For 16 crystals that contain silicon, we compute the minimum optical phonon frequency and Poisson's ratio with SevenNet-0, using SevenNet, and collect the results in the table below. The column for mean atomic mass needs no calculation, since the formula alone determines it.

```
crystal       structure  min. optical phonon at Γ (cm⁻¹)  mean atomic mass (u)  Poisson's ratio
CoPdPt2Si4           Pm                            61.01                  83.5           0.3928
NiPtIr2Si4           Pm                            56.92                  93.8           0.3815
Hf3Co4Ni2Si6       F222                            41.70                  70.5           0.3761
CoNi2PtSi4           Pm                            89.99                  60.5           0.3710
W2MoSi6            C2/m                            80.73                  70.2           0.3690
WSiGe              I4mm                           102.99                  94.9           0.3632
Zn4SiGeO8           I-4                            93.85                  35.0           0.3546
ZrTaSi4            C2/m                            62.54                  64.1           0.3541
TaSiC2            P-4m2                           174.80                  58.3           0.3521
WSiC2            Pmc2_1                            89.05                  59.0           0.3478
VMoSi4             C2/m                           101.87                  43.2           0.3402
SiGe3             P-4m2                            55.64                  61.5           0.3220
Ti2SiGeO8          C2/m                            88.81                  27.0           0.2599
Si7GeC8            P3m1                            81.56                  22.8           0.2528
SiC                Imm2                           222.77                  20.0           0.2522
Si2P2S           Cmc2_1                            85.92                  30.0           0.2292
```

Of all the crystals here, CoPdPt2Si4 shows the highest Poisson's ratio, at 0.3928, while Si2P2S shows the lowest Poisson's ratio, at 0.2292. The mean atomic mass and the Poisson's ratio mostly rise together: a higher mean atomic mass usually comes with a higher Poisson's ratio. Compared with Zn4SiGeO8, SiGe3 goes against the trend. It has a higher mean atomic mass, 61.5 u instead of 35.0 u, and still its Poisson's ratio of 0.3220 is lower than the 0.3546 of Zn4SiGeO8. The same happens with WSiGe and Hf3Co4Ni2Si6. WSiGe has the higher mean atomic mass, at 94.9 u compared with 70.5 u for Hf3Co4Ni2Si6, but its Poisson's ratio is lower, at 0.3632 against 0.3761. If we split the table, the 3 crystals that contain platinum reach a mean Poisson's ratio of 0.3818, and the rest reach 0.3210.